# Computed bulk modulus and electron–phonon coupling constant for crystals of space group P4/mmm that contain molybdenum

For 8 crystals of space group P4/mmm that contain molybdenum, the table gives the bulk modulus and electron–phonon coupling constant, all calculated in the unnamed code at the PBEsol level.

```
crystal	bulk modulus (GPa)	electron–phonon coupling λ
Al5RhMo2	161.34	0.70
HfMoSi4	175.84	0.43
Al2PtMo	194.35	0.45
Ta3Mo	223.58	0.73
Ta2VMo3	244.41	0.29
AlRh2Mo	252.13	0.23
NbMo3	256.59	0.28
Co2RuMo	302.24	0.28
```

The bulk modulus and the electron–phonon coupling constant mostly move in opposite directions, so a higher bulk modulus usually means a smaller electron–phonon coupling constant. Not every pair fits. The bulk modulus of Ta3Mo is higher than that of HfMoSi4 (223.58 GPa against 175.84 GPa), and still the electron–phonon coupling constant of Ta3Mo is larger (0.73 against 0.43). Among these, Ta3Mo has the largest electron–phonon coupling constant (0.73) and AlRh2Mo has the smallest electron–phonon coupling constant (0.23).